Silicon-doped crystals and their calculated maximum atomic spin moment, maximum gap near the Fermi level and substitution energy

The table lists the maximum atomic spin moment, maximum gap near the Fermi level and substitution energy of 10 silicon-doped crystals, as calculated with PBEsol in Quantum ESPRESSO.

<table>
<tr><th>crystal</th><th>crystal structure</th><th>defect</th><th>max. spin moment of an atom (μB)</th><th>max. gap near the Fermi level (eV)</th><th>substitution energy (eV)</th></tr>
<tr><td>LiBO2</td><td>I-42d</td><td>Si-doped, cell of 32 atoms</td><td>0.06</td><td>6.305</td><td>4.253</td></tr>
<tr><td>Al2O3</td><td>R-3c</td><td>Si-doped, cell of 40 atoms</td><td>0.18</td><td>4.599</td><td>4.945</td></tr>
<tr><td>Y2O3</td><td>C2/m</td><td>Si-doped, cell of 45 atoms</td><td>0.59</td><td>1.795</td><td>10.162</td></tr>
<tr><td>MgSnP2S6</td><td>–</td><td>Si-doped, sheet, cell of 30 atoms</td><td>0.05</td><td>1.568</td><td>−0.658</td></tr>
<tr><td>Al5GaN6</td><td>P31m</td><td>Si-doped, cell of 36 atoms</td><td>0.19</td><td>1.381</td><td>7.633</td></tr>
<tr><td>GaAl3N4</td><td>P-43m</td><td>Si-doped, cell of 32 atoms</td><td>0.17</td><td>1.208</td><td>1.953</td></tr>
<tr><td>SrMg2N2</td><td>P4mm</td><td>Si-doped, cell of 40 atoms</td><td>0.25</td><td>0.436</td><td>2.249</td></tr>
<tr><td>InAlN2</td><td>Cm</td><td>Si-doped, +1% biaxial strain in the (10-10) plane, cell of 32 atoms</td><td>0.19</td><td>0.381</td><td>4.362</td></tr>
<tr><td>Sc3Al2N5</td><td>C2/m</td><td>Si-doped, cell of 30 atoms</td><td>0.21</td><td>0.371</td><td>7.374</td></tr>
<tr><td>GaInN2</td><td>P3m1</td><td>Si-doped, cell of 36 atoms</td><td>0.16</td><td>0.286</td><td>3.839</td></tr>
</table>

The maximum gap near the Fermi level ranges from 0.286 eV for Si-doped GaInN2 to 6.305 eV for Si-doped LiBO2. The maximum gap near the Fermi level and the maximum atomic spin moment do not appear to be related in any clear way here. For the 3 crystals that contain oxygen, the maximum gap near the Fermi level averages 4.233 eV, whereas the remaining crystals average 0.804 eV.

Only neutral defects are considered, and the energies are stated for exchange of atoms with the pure elements.